The minimum direct gap, effective hole mass and effective electron mass shown below were not measured but calculated, with PBE in GPAW, for 9 crystals that contain magnesium. It is important to know that the atomic positions and cell shapes came from an earlier relaxation with r2SCAN. One column needs no calculation at all: the mean atomic mass comes straight from the formula of each crystal.

| crystal | structure | mean atomic mass (u) | minimum direct gap (eV) | hole mass (mₑ) | electron mass (mₑ) |
|---|---|---|---|---|---|
| Mg3Al2S6 | R3 | 29.0 | 2.93 | 2.078 | 0.3 |
| MgGeN2 | R-3m | 31.2 | 2.95 | 0.694 | 0.4 |
| MgGeO2 | R-3m | 32.2 | 1.48 | 0.502 | 0.5 |
| MgBeCd2S4 | P3m1 | 48.3 | 1.73 | 0.524 | 0.2 |
| Mg3TeSe2 | P6_3mc | 59.7 | 1.64 | 0.512 | 0.2 |
| MgCd2HgS4 | P3m1 | 72.2 | 0.80 | 0.306 | 0.1 |
| Mg3Zn5Te8 | Pm | 88.8 | 1.51 | 0.290 | 0.1 |
| Mg4HgTe5 | I-4 | 93.6 | 1.60 | 0.360 | 0.2 |
| Mg2ZnCd3Te6 | C222 | 101.4 | 1.25 | 0.258 | 0.1 |

If we sort the table by effective hole mass, Mg3Al2S6 comes out on top with 2.078 mₑ, and Mg2ZnCd3Te6 sits at the bottom with 0.258 mₑ. There is a clear inverse trend between the mean atomic mass and the effective hole mass. On the whole, the crystals with a higher mean atomic mass show a smaller effective hole mass. Not every pair follows the trend, however. MgBeCd2S4 has a higher mean atomic mass than MgGeO2, with 48.3 u compared with 32.2 u, but its effective hole mass of 0.524 mₑ is larger than the 0.502 mₑ of MgGeO2. If we separate the crystals that contain sulfur from the others, we find a mean effective hole mass of 0.969 mₑ for these 3 and 0.436 mₑ for the remaining ones.